## Calculated transverse speed of sound, Grüneisen parameter, heat capacity at 300 K and c-axis thermal expansion coefficient at 300 K across crystals that contain phosphorus

The table below collects the calculated transverse speed of sound, Grüneisen parameter, heat capacity at 300 K and c-axis thermal expansion coefficient at 300 K of 7 crystals that contain phosphorus, obtained with PBEsol in VASP.

<table>
<tr><th>crystal</th><th>transverse speed of sound (km/s)</th><th>Grüneisen parameter at 300 K</th><th>isobaric heat capacity at 300 K (J/(K·mol of atoms))</th><th>c-axis thermal expansion coefficient at 300 K (×10⁻⁶/K)</th></tr>
<tr><td>InBP2 (R3m)</td><td>3.129</td><td>0.643</td><td>20.55</td><td>5</td></tr>
<tr><td>MoP (NiAs type)</td><td>4.574</td><td>1.745</td><td>21.93</td><td>6</td></tr>
<tr><td>KZnP (P6_3/mmc)</td><td>3.045</td><td>1.250</td><td>23.78</td><td>41</td></tr>
<tr><td>NaSnP (P6_3mc)</td><td>2.329</td><td>1.084</td><td>23.84</td><td>28</td></tr>
<tr><td>Mg2PI (R-3m)</td><td>2.680</td><td>1.832</td><td>23.96</td><td>30</td></tr>
<tr><td>K3Cu3P2 (R-3m)</td><td>2.027</td><td>1.481</td><td>24.35</td><td>8</td></tr>
<tr><td>KCdP (P4/nmm)</td><td>2.203</td><td>1.323</td><td>24.46</td><td>21</td></tr>
</table>

- In general, a higher heat capacity at 300 K goes with a lower transverse speed of sound, though not in every case.
- Against this tendency, MoP has a higher heat capacity at 300 K than InBP2 (21.93 J/(K·mol of atoms) against 20.55 J/(K·mol of atoms)) but a higher transverse speed of sound (4.574 km/s against 3.129 km/s).
- Of the crystals listed, MoP has the highest transverse speed of sound, 4.574 km/s, and K3Cu3P2 the lowest, 2.027 km/s.